**Results for crystals of space group Immm: densities of states near the Fermi level**

The table lists the densities of states near the Fermi level of 12 crystals of space group Immm, calculated with WC in SIESTA 5.4.2. The crystal structures were relaxed with PBEsol before these calculations. Unlike the other columns, the mean atomic mass follows from the formula alone.

\begin{tabular}{lrr}
\hline
crystal & mean atomic mass (u) & DOS within 0.2 eV of the Fermi level (states/eV per atom) \\
\hline
Hf2Ta3C5 & 95.99 & 0.29 \\
Hf2NbCN2 & 81.65 & 0.31 \\
Cu2Rh & 76.67 & 1.04 \\
Cu2Ru & 76.05 & 1.02 \\
TaNb2C3 & 67.13 & 0.33 \\
Co2Ni5 & 58.76 & 1.25 \\
Zr2NbCN2 & 52.56 & 0.33 \\
NbV2CN2 & 39.14 & 0.64 \\
Co2NiSi6 & 38.34 & 0.21 \\
Ti2NbCN2 & 38.11 & 0.36 \\
Fe2MoB4 & 35.84 & 0.52 \\
Ti3CN2 & 30.60 & 0.35 \\
\hline
\end{tabular}

Of the crystals in the table, Co2Ni5 has the highest density of states near the Fermi level, at 1.25 states/eV per atom, and Co2NiSi6 has the lowest density of states near the Fermi level, at 0.21 states/eV per atom. Knowing the density of states near the Fermi level of a crystal here says little about its mean atomic mass.